**Maximum shift of a host atom, outward shift of the neighbours and defect formation energy of point defects in crystals that contain indium**

SevenNet calculations with SevenNet-0 give the maximum shift of a host atom, outward shift of the neighbours and defect formation energy of the 12 point defects in crystals that contain indium listed here.

| crystal | crystal structure | defect | max. shift of a host atom (Å) | mean outward shift of neighbours (Å) | defect formation energy (eV) |
|---|---|---|---|---|---|
| Ga3InC3 | P-6m2 | Ga vacancy (4-fold site), cell of 27 atoms | 1.132 | 0.9 | 0.28 |
| Ga3InN4 | P3m1 | Ga vacancy (site 3 of 3), cell of 31 atoms | 0.304 | 0.3 | 6.67 |
| AlGaIn2O6 | P-6m2 | In vacancy, cell of 29 atoms | 0.272 | 0.2 | 7.75 |
| Al2InN3 | Cm | Al vacancy (site 2 of 4), cell of 35 atoms | 0.214 | 0.2 | 9.12 |
| In2Ni3S2 | R-3m | In vacancy (6-fold site), cell of 27 atoms | 0.083 | 0.1 | 1.20 |
| InBiH6 | P4/mmm | H vacancy (next to 2 In), cell of 31 atoms | 0.477 | 0.0 | −0.24 |
| In2Se3 | P6_1 | Se-on-In antisite (4-fold site), cell of 30 atoms | 0.120 | 0.0 | 2.90 |
| Zr2Al3In3 | P-4m2 | Al-on-In antisite (next to 4 Al, 4 In and 4 Zr), cell of 32 atoms | 0.129 | −0.1 | −0.58 |
| InAg6Sn | Pmm2 | Sn vacancy, cell of 31 atoms | 0.215 | −0.1 | −0.23 |
| GaInSb2 | P-4m2 | Ga-on-Sb antisite, cell of 32 atoms | 0.174 | −0.1 | 0.68 |
| AlIn2As3 | I-4m2 | As vacancy (next to 2 Al and 2 In), cell of 29 atoms | 0.568 | −0.2 | 2.24 |
| AlIn2P3 | P3m1 | Al vacancy, cell of 23 atoms | 0.438 | −0.2 | 3.44 |

No clear trend links the maximum shift of a host atom to the outward shift of the neighbours for these crystals. Extremes of maximum shift of a host atom: the Ga vacancy in Ga3InC3 at 1.132 Å and the In vacancy in In2Ni3S2 at 0.083 Å. All defects are neutral. Their energies are for atom exchange with the pure elements.